Calculated substitution energy, distance to the site's neighbours and change in volume per atom for germanium-doped crystals that contain arsenic

The table below lists substitution energy, distance to the site's neighbours and change in volume per atom for 15 germanium-doped crystals that contain arsenic. All values were calculated with PET-MAD-S 1.6 in UPET.

\begin{tabular}{lrrrrr}
\hline
crystal & crystal structure & defect & substitution energy (eV) & mean distance to neighbours (Å) & change in volume (\%) \\
\hline
In2SbAs & R3m & Ge-doped, cell of 28 atoms & 0.792 & 2.594 & -1.58 \\
Al3SbAsP & Cm & Ge-doped, cell of 36 atoms & 0.898 & 2.446 & -1.21 \\
Ga6In2Sb3As5 & P3m1 & Ge-doped, cell of 48 atoms & 0.342 & 2.529 & -1.11 \\
Al2Ga4SbAs5 & Pm & Ge-doped, cell of 48 atoms & 0.707 & 2.405 & -1.04 \\
Ga2SbAs & R3m & Ge-doped, cell of 28 atoms & 0.813 & 2.446 & -0.26 \\
Ga5SbAs4 & R3m & Ge-doped, cell of 30 atoms & 1.000 & 2.420 & -0.06 \\
In6SbAs5 & Pm & Ge-doped, cell of 24 atoms & 1.271 & 2.596 & 0.00 \\
NbMo3As4 & Pm & Ge-doped, −1\% biaxial strain in the (001) plane, cell of 32 atoms & 0.537 & 2.689 & 0.01 \\
GaAlAs2 & R3m & Ge-doped, cell of 28 atoms & 1.448 & 2.413 & 0.15 \\
Al3Ga4As7 & Cm & Ge-doped, cell of 28 atoms & 1.362 & 2.467 & 0.32 \\
AlAs & NiAs type & Ge-doped, cell of 48 atoms & 1.346 & 2.679 & 0.47 \\
In4SbAs2P & P3m1 & Ge-doped, cell of 32 atoms & 1.012 & 2.596 & 0.48 \\
ScAlAs2 & R-3m & Ge-doped, cell of 28 atoms & 1.408 & 2.731 & 0.77 \\
In2AsP & Cm & Ge-doped, cell of 24 atoms & 1.399 & 2.579 & 1.05 \\
AlGa10InAs2P10 & P1 & Ge-doped, cell of 24 atoms & 1.107 & 2.399 & 1.32 \\
\hline
\end{tabular}

The distance to the site's neighbours ranges from 2.399 Å for Ge-doped AlGa10InAs2P10 to 2.731 Å for Ge-doped ScAlAs2. There is no clear trend between the change in volume per atom and the distance to the site's neighbours here. The 7 crystals that contain gallium have a mean distance to the site's neighbours of 2.440 Å. The others average 2.614 Å. Note on defects: neutral charge, with atoms exchanged with the pure elements.